Calculated effective electron mass, mean nearest-neighbour distance, effective hole mass and minimum direct gap of crystals of four elements

What follows is a table of 9 crystals of four elements together with their effective electron mass, mean nearest-neighbour distance, effective hole mass and minimum direct gap. The values are not measured but calculated, using PBE as implemented in ABINIT.

```
crystal             electron mass (mₑ)  mean nearest-neighbour distance (Å)  hole mass (mₑ)  minimum direct gap (eV)
LuAl2GaO6 (R3)                    0.36                                1.934            3.22                     3.83
Li6AgBiO6 (R-3m)                  0.33                                2.029            1.79                     0.60
LaScAl2O6 (P-3m1)                 0.42                                1.945            1.76                     3.92
CsLi6BiO6 (R-3m)                  0.44                                2.095            1.75                     1.41
YScAl2O6 (P-3m1)                  0.42                                1.935            1.20                     4.11
Rb2ScAgBr6 (Fm-3m)                0.52                                2.933            0.69                     2.89
MgZnCdO3 (Imm2)                   0.19                                2.038            0.59                     0.81
MgZn2TeS2 (P3m1)                  0.15                                2.449            0.27                     0.48
Al3GaSb2P2 (P-4m2)                0.14                                2.512            0.20                     0.80
```

Comparing the effective electron mass with the minimum direct gap, one finds that the two mostly rise together, a larger effective electron mass going with a larger minimum direct gap in most of the table. A departure from this tendency is seen for Rb2ScAgBr6 and YScAl2O6. Of the two, Rb2ScAgBr6 has the larger effective electron mass, 0.52 mₑ compared with 0.42 mₑ, whereas its minimum direct gap, 2.89 eV, is smaller than the 4.11 eV of YScAl2O6. CsLi6BiO6 and LuAl2GaO6 form another such case. The effective electron mass of CsLi6BiO6 (0.44 mₑ) is larger than that of LuAl2GaO6 (0.36 mₑ), and still the minimum direct gap of CsLi6BiO6 is smaller, at 1.41 eV compared with 3.83 eV.

These results do not establish that each crystal can be made, since calculations of this kind cannot show that. Some of the crystals exist only on paper.